### Table of Debye temperature, mean nearest-neighbour distance and formation energy for crystals of four elements

The table below gives the Debye temperature, mean nearest-neighbour distance and formation energy of 15 crystals of four elements, calculated with PET-OMat-S in UPET.

| crystal | structure | elastic Debye temperature (K) | mean nearest-neighbour distance (Å) | formation energy (eV/atom) |
|---|---|---|---|---|
| HfVCN | P4/mmm | 631.46 | 2.154 | -0.9576 |
| AlGeAsSe | P4/mmm | 346.80 | 2.709 | -0.1934 |
| MgZnHg3Te5 | Imm2 | 154.04 | 2.808 | -0.3547 |
| Mn2Zn4FePt | Pmmm | 333.20 | 2.657 | -0.1268 |
| TiAlCoRh | Pmmm | 419.16 | 2.576 | -0.7195 |
| ZrNbW2Si4 | Pm | 426.84 | 2.548 | -0.3526 |
| Ni2PtIrSi2 | P3m1 | 302.78 | 2.355 | -0.4779 |
| AlInFe4B4 | Cmmm | 528.89 | 2.034 | -0.2079 |
| Ag4TeSe2S3 | C2/m | 209.18 | 2.664 | 0.0040 |
| Fe12CoNiPt2 | I4/mmm | 356.29 | 2.494 | -0.0376 |
| TiAlCN | P4/mmm | 895.50 | 2.112 | -0.8711 |
| TiTaCrN3 | P-3m1 | 553.05 | 2.108 | -1.0595 |
| Li4Ag2BiSb | P-4m2 | 177.11 | 2.899 | -0.3997 |
| Al3CuAs2Te2 | P-4m2 | 296.03 | 2.525 | -0.4019 |
| Nb4BP2N | P-6m2 | 532.19 | 2.339 | -0.8361 |

The Debye temperature runs from 154.04 K for MgZnHg3Te5 up to 895.50 K for TiAlCN. In most cases, going to a crystal with a larger mean nearest-neighbour distance brings a lower Debye temperature. A counterexample is TiAlCoRh, which has a larger mean nearest-neighbour distance than Ni2PtIrSi2 (2.576 Å against 2.355 Å) and still a Debye temperature that is higher (419.16 K against 302.78 K). It helps to group the crystals. Those that contain nitrogen, 4 in all, have a mean Debye temperature of 653.05 K, while the others come to 322.76 K.